Below are the electron affinity and minimum direct gap of 6 films with (010) faces. All values were calculated with LDA using GPAW 26.7.0. Before these calculations, we relaxed all structures with PBEsol.

```
crystal            crystal structure    film  electron affinity (eV)  minimum direct gap (eV)
Sn2Pb3Te3Se2(010)               Imm2   9.4 Å                    3.96                     0.55
In4Te3O3(010)                     Cm   4.2 Å                    4.18                     1.49
Ge2SnTe2Se(010)                   Cm  10.4 Å                    4.23                     0.64
SrSnS3(010)                     Pnma   3.9 Å                    4.28                     2.43
HfSnS3(010)                     Pnma   5.5 Å                    4.39                     1.57
GaHO2(010)                      Pnma   7.4 Å                    4.51                     2.47
```

Where the electron affinity is larger, the minimum direct gap is usually larger too. The trend does not hold for Ge2SnTe2Se(010) compared with In4Te3O3(010). With 4.23 eV against 4.18 eV, Ge2SnTe2Se(010) has the larger electron affinity, but its minimum direct gap of 0.64 eV is smaller than that of In4Te3O3(010), which is 1.49 eV.